## Calculated lattice parameter a and lattice parameter b of crystals of space group Amm2 that contain arsenic

The following table gives calculated values of lattice parameter a and lattice parameter b for 7 crystals of space group Amm2 that contain arsenic. All values were obtained with PW91 in GPAW.

```
crystal	a (Å)	b (Å)
Al4As3P	4.01	8.0219
Al3InAs3P	4.09	8.1599
Al2In2As3P	4.15	8.3268
AlIn3As3P	4.24	8.4812
In4As3P	4.32	8.6468
GaIn3SbAs3	4.37	8.7468
GaIn3BiAs3	4.36	8.8461
```

- At the extremes of the table are GaIn3BiAs3, whose lattice parameter b of 8.8461 Å is the largest lattice parameter b listed, and Al4As3P, whose lattice parameter b of 8.0219 Å is the smallest lattice parameter b.
- A larger lattice parameter b is, for the most part, accompanied by a larger lattice parameter a.
- One departure concerns GaIn3BiAs3 and GaIn3SbAs3. With a lattice parameter b of 8.8461 Å, GaIn3BiAs3 exceeds GaIn3SbAs3 (8.7468 Å), while its lattice parameter a, at 4.36 Å, is smaller than that of GaIn3SbAs3, at 4.37 Å.